# A table of films with (010) faces that contain oxygen with their minimum direct gap, mean nearest-neighbour distance and electron affinity

We calculated the minimum direct gap, mean nearest-neighbour distance and electron affinity for 13 films with (010) faces that contain oxygen with r2SCAN in the unnamed code. The results are given in the table.

```
crystal         crystal structure    film  minimum direct gap (eV)  mean nearest-neighbour distance (Å)  electron affinity (eV)
SiO2(010)                  Pna2_1  14.2 Å                      4.5                                 1.59                    3.76
SrSO3(010)                 P2_1/m  15.7 Å                      4.5                                 1.74                    1.47
Zr3HfO8(010)                 Immm   6.9 Å                      4.4                                 1.99                    3.27
MgSc2GeO6(010)             P2_1/c   5.3 Å                      3.9                                 1.89                    2.65
Li2O(010)                    Pnma   4.6 Å                      2.9                                 1.82                    1.09
TiO2(010)                    Pbca  13.9 Å                      2.7                                 1.87                    5.38
Zn2SiO4(010)                 Pbam   9.4 Å                      2.6                                 1.83                    3.16
HfO2(010)                  P2_1/c  10.4 Å                      2.3                                 2.03                    1.49
TiGeO4(010)                  Cmmm   6.4 Å                      2.2                                 1.84                    5.96
Ga2O3(010)                   Pbcn   7.5 Å                      1.5                                 1.90                    5.30
TaVO5(010)                 P2_1/m   9.3 Å                      1.5                                 1.77                    5.16
PbO2(010)                    Pbcn   8.9 Å                      0.7                                 2.11                    7.03
Ag2O3(010)                   Fdd2   6.5 Å                      0.4                                 1.97                    6.55
```

As a rule, though not without exceptions, the crystals with the larger minimum direct gap were those with the smaller electron affinity. This did not hold for SiO2(010) and HfO2(010). Although the minimum direct gap was larger for SiO2(010) (4.5 eV) than for HfO2(010) (2.3 eV), the electron affinity of SiO2(010) (3.76 eV) was larger than that of HfO2(010) (1.49 eV). Likewise, Zr3HfO8(010) did not follow the pattern. Its minimum direct gap was 4.4 eV, larger than the 2.9 eV of Li2O(010), while its electron affinity was 3.27 eV and thus larger than the 1.09 eV found for Li2O(010).